For 7 films with (111) faces, the mean nearest-neighbour distance and density of states near the Fermi level given below were calculated with PBEsol using GPAW 26.7.0.

| crystal | crystal structure | film | mean nearest-neighbour distance (Å) | DOS within 0.2 eV of the Fermi level (states/eV per atom) |
|---|---|---|---|---|
| W(111) | Pm-3n | 8.4 Å | 2.59 | 0.9 |
| LiCd(111) | – | 8 Å, Cd at the surface | 2.79 | 0.4 |
| Pd(111) | fcc | 8.9 Å | 2.74 | 2.2 |
| Au(111) | fcc | 4.7 Å | 2.90 | 0.3 |
| LuGa3(111) | Cu3Au type | 12.0 Å | 2.86 | 0.4 |
| Ag(111) | fcc | 11.7 Å | 2.86 | 0.3 |
| TaRu3(111) | Cu3Au type | 6.7 Å | 2.65 | 1.2 |

Crystals with a higher density of states near the Fermi level generally have a smaller mean nearest-neighbour distance. One departure from the trend concerns Pd(111) and W(111). The density of states near the Fermi level is 2.2 states/eV per atom for Pd(111) and 0.9 states/eV per atom for W(111), while the mean nearest-neighbour distance is 2.74 Å and 2.59 Å respectively, so the mean nearest-neighbour distance of Pd(111) is larger.